Below are 16 point defects in crystals that contain phosphorus. The columns give their change in volume per atom and distance to the site's neighbours. These values come from PET-OMat-S calculations in UPET 0.3.1.

\begin{tabular}{lrrrr}
\hline
crystal & crystal structure & defect & change in volume (\%) & mean distance to neighbours (Å) \\
\hline
In3AsP2 & P3m1 & Zn-doped, cell of 24 atoms & -2.11 & 2.460 \\
AlGa2P3 & P3m1 & 25\% Si & -1.30 & 2.315 \\
TiCrP & P-62m & Mn-doped, cell of 27 atoms & -0.40 & 2.635 \\
Al5GaAs2P4 & P3m1 & 5\% Zn & 0.02 & 2.424 \\
Al5InAs3P3 & Cm & 11.1\% Si & 0.21 & 2.436 \\
Ga2In5As5P2 & R3m & Pb-doped, cell of 56 atoms & 0.70 & 2.718 \\
Fe2P & P4/nmm & 25\% Mn & 0.82 & 2.225 \\
InP & zinc blende & Er-doped, cell of 32 atoms & 0.99 & 2.677 \\
MgGa2P2 & P6\_3/mmc & 12.5\% Y & 1.04 & 2.818 \\
Mg2PCl & R3m & S-doped, +1.2\% biaxial strain in the (0001) plane, cell of 28 atoms & 1.17 & 2.499 \\
KZnP & P6\_3/mmc & In-doped, −1\% biaxial strain in the (0001) plane, cell of 24 atoms & 1.58 & 2.464 \\
Al2Ga4AsP5 & Pmm2 & 12.5\% Cd & 1.85 & 2.544 \\
AlP & wurtzite & Sb-doped, cell of 36 atoms & 2.05 & 2.597 \\
Al2GaAsP2 & I-4m2 & 10\% Pb & 2.34 & 2.681 \\
AuPS4 & I-4 & Si-doped, cell of 24 atoms & 2.44 & 2.167 \\
NbFeP & half-Heusler & 12.5\% Te & 2.74 & 2.486 \\
\hline
\end{tabular}

The distance to the site's neighbours ranges from 2.167 Å to 2.818 Å. The low end is Si-doped AuPS4. The high end is MgGa2P2 with 12.5% Y. Knowing the change in volume per atom does not help to predict the distance to the site's neighbours for these crystals.